The shear modulus, longitudinal speed of sound and transverse speed of sound of crystals that contain sulfur, as calculated

The following table holds calculated values of the shear modulus, longitudinal speed of sound and transverse speed of sound for 7 crystals that contain sulfur. The calculations were done with PET-OMat-S in UPET 0.3.1.

| crystal | structure | shear modulus (GPa) | longitudinal speed of sound (km/s) | transverse speed of sound (km/s) |
|---|---|---|---|---|
| Cd6Te3Se2S | P31m | 13.62 | 3.29 | 1.6 |
| GaCuHg2Se3S | Cm | 19.93 | 3.45 | 1.7 |
| Zn2Cd2TeSeS2 | Amm2 | 20.56 | 3.95 | 2.0 |
| Zn3CdHg2S6 | P1 | 22.83 | 4.07 | 2.1 |
| Cd3CoSeS3 | Amm2 | 20.31 | 4.08 | 2.1 |
| Zn6TeSe4S | P3m1 | 26.69 | 4.23 | 2.3 |
| AlGaIn2Se3S3 | P1 | 19.79 | 4.27 | 2.0 |

Where the transverse speed of sound is higher, the shear modulus is mostly higher too. This does not hold for Cd3CoSeS3 and Zn2Cd2TeSeS2. The transverse speed of sound of Cd3CoSeS3 is higher (2.1 km/s against 2.0 km/s), but its shear modulus is lower, at 20.31 GPa against 20.56 GPa. The highest shear modulus in the table is found for Zn6TeSe4S (26.69 GPa), and the lowest for Cd6Te3Se2S (13.62 GPa).